**Maximum shift of a host atom and outward shift of the neighbours of nitrogen vacancies**

Here are calculated values for 6 nitrogen vacancies, covering maximum shift of a host atom and outward shift of the neighbours, obtained with SevenNet-0 using SevenNet 0.13.0.

```
crystal	crystal structure	defect	max. shift of a host atom (Å)	mean outward shift of neighbours (Å)
ZnSiN2	R3m	N vacancy (next to 3 Si and 1 Zn), −1.2% biaxial strain in the (0001) plane, cell of 27 atoms	0.33	-0.16
GaAlN2	Cm	N vacancy (site 3 of 6), cell of 23 atoms	0.29	-0.05
AlGa2N3	I-4m2	N vacancy (next to 4 Ga), cell of 29 atoms	0.14	-0.14
W2MoN3	P-6m2	N vacancy (next to 3 Mo and 3 W), cell of 23 atoms	0.13	0.03
NbMoN2	Pmm2	N vacancy (next to 2 Mo and 4 Nb), cell of 31 atoms	0.05	0.01
TaNb4N5	P-6m2	N vacancy (site 2 of 3), cell of 39 atoms	0.03	0.02
```

The outward shift of the neighbours spans from -0.16 Å for the N vacancy in ZnSiN2 up to 0.03 Å for the N vacancy in W2MoN3. As a rough rule in this table, the outward shift of the neighbours is smaller for crystals whose maximum shift of a host atom is larger, although not every pair follows it. The trend breaks for the N vacancy in GaAlN2 relative to the N vacancy in AlGa2N3, where a larger maximum shift of a host atom (0.29 Å rather than 0.14 Å) comes with an outward shift of the neighbours that is larger, namely -0.05 Å rather than -0.14 Å.